## Electron affinity, ionisation energy and minimum direct gap: results for films that contain titanium

Calculations with PBE in GPAW gave electron affinity, ionisation energy and minimum direct gap for 14 films that contain titanium, as tabulated below. All structures had been relaxed with PBEsol before these calculations.

| crystal | crystal structure | film | electron affinity (eV) | ionisation energy (eV) | minimum direct gap (eV) |
|---|---|---|---|---|---|
| Hf2TiO6(010) | – | 8 Å, Ti at the surface | 2.6 | 4.804 | 2.25 |
| TiZnO3(10-11) | R-3 | 8.4 Å | 3.9 | 6.675 | 2.80 |
| TiSiO4(100) | Cmmm | 15.6 Å | 6.5 | 7.497 | 1.00 |
| TiSiGeC(11-20) | P3m1 | 7.3 Å | 4.1 | 4.441 | 0.41 |
| TiO2(100) | – | 12 Å, O at the surface | 4.3 | 6.032 | 2.04 |
| TiGe2O6(001) | C2 | 5.8 Å | 4.6 | 7.140 | 2.52 |
| TiGeO4(100) | Pmn2_1 | 5.8 Å | 4.9 | 7.919 | 2.98 |
| TiS2(110) | I-42d | 5.7 Å | 5.4 | 6.424 | 1.23 |
| HfTiO4(100) | Pmma | 7.8 Å | 4.3 | 6.732 | 2.87 |
| MgTiIn2N4(11-20) | P-6m2 | 8.8 Å | 4.0 | 4.402 | 0.45 |
| Hf3TiO8(010) | Immm | 10.1 Å | 4.9 | 7.169 | 2.31 |
| TiWO4(100) | Imm2 | 8.0 Å | 3.4 | 3.652 | 0.40 |
| CsRbTiF6(11-20) | P3m1 | 12.1 Å | 3.2 | 7.755 | 4.55 |
| ZrTiO4(100) | Pmn2_1 | 5.8 Å | 3.5 | 7.524 | 4.01 |

The table shows a tendency for ionisation energy to be higher where minimum direct gap is larger. An exception: TiZnO3(10-11) has a minimum direct gap of 2.80 eV against 1.00 eV for TiSiO4(100), so the larger value, but an ionisation energy of 6.675 eV against 7.497 eV, which is lower.

The same deviation appears for Hf2TiO6(010) and TiS2(110). With 2.25 eV against 1.23 eV, the minimum direct gap of Hf2TiO6(010) is larger. Its ionisation energy, 4.804 eV, is nevertheless lower than that of TiS2(110), 6.424 eV. Minimum direct gap is largest for CsRbTiF6(11-20) (4.55 eV) and smallest for TiWO4(100) (0.40 eV).